### Maximum zone-centre phonon frequency without LO shift, minimum optical phonon frequency, effective electron mass and Poisson's ratio of crystals that contain germanium

Listed: maximum zone-centre phonon frequency without LO shift, minimum optical phonon frequency, effective electron mass and Poisson's ratio of 11 crystals that contain germanium, computed with r2SCAN in VASP 6.6.1.

```
crystal	structure	max. phonon at Γ, no LO shift (cm⁻¹)	min. optical phonon at Γ (cm⁻¹)	electron mass (mₑ)	Poisson's ratio
TiGeO3	cubic perovskite	583	-242	0.29	0.30
CsGeCl3	cubic perovskite	120	-151	0.17	0.27
GeSnO4	F-43m	1046	-133	0.32	0.40
SiGeO4	F-43m	1170	-126	0.50	0.37
CsGeBr3	cubic perovskite	83	-105	0.13	0.26
CsGeI3	cubic perovskite	69	-93	0.10	0.24
TiGeO4	F-43m	1042	-49	4.05	0.40
SrAlGeH	P3m1	1307	121	0.28	0.18
MgGeN2	P3m1	834	165	0.16	0.27
GeO2	rutile	853	166	0.26	0.26
ZrPtGe	half-Heusler	212	174	1.11	0.32
```

A larger effective electron mass mostly goes with a higher Poisson's ratio here. The trend is not followed by SrAlGeH and MgGeN2. The effective electron mass of SrAlGeH is larger (0.28 mₑ, against 0.16 mₑ for MgGeN2), while the Poisson's ratio of SrAlGeH, at 0.18, is lower than the 0.27 of MgGeN2. The Poisson's ratio decreases at each step down the group: CsGeCl3 0.27, CsGeBr3 0.26, CsGeI3 0.24.

Any frequency given as negative is imaginary. The presence of such a mode indicates that the structure is unstable in this form.